# Table of band gap, ionisation energy and electron affinity for films that contain oxygen

For 10 films that contain oxygen, the table gives the band gap, ionisation energy and electron affinity, all calculated in CP2K at the PBE+D3(BJ) level. The crystal structures were relaxed with PBE before these calculations.

```
crystal,crystal structure,film,band gap (eV),ionisation energy (eV),electron affinity (eV)
MgSiO3(0001),R-3,13.7 Å,4.4,5.27,0.84
Lu2O3(0001),P-3m1,5.8 Å,3.4,6.44,3.04
Mg2ZnO3(100),C2/m,12.8 Å,2.4,5.31,2.91
NaSbO3(10-11),R-3,4.5 Å,2.3,6.42,4.11
Mg3Zn2O5(010),Immm,6.4 Å,2.3,5.18,2.87
KSbO3(11-20),R-3,11.0 Å,2.2,6.12,3.92
La4S5O(010),Cm,6.4 Å,2.0,4.44,2.42
ZnCdO2(11-20),R3m,3.4 Å,1.6,5.60,4.04
Mg3ZnO4(010),C2/m,7.6 Å,1.2,4.59,3.40
K2O(0001),P-3,18.1 Å,0.8,1.81,1.06
```

Lu2O3(0001) comes out on top for ionisation energy with 6.44 eV, while K2O(0001) sits at the bottom with 1.81 eV. On the whole, a larger electron affinity goes along with a higher ionisation energy in this table. ZnCdO2(11-20) and Lu2O3(0001) go against the trend. With 4.04 eV against 3.04 eV, ZnCdO2(11-20) has the larger electron affinity, yet its ionisation energy of 5.60 eV is lower than the 6.44 eV of Lu2O3(0001). The same happens with La4S5O(010) and MgSiO3(0001): La4S5O(010) has the larger electron affinity, 2.42 eV versus 0.84 eV, while its ionisation energy is lower, 4.44 eV versus 5.27 eV.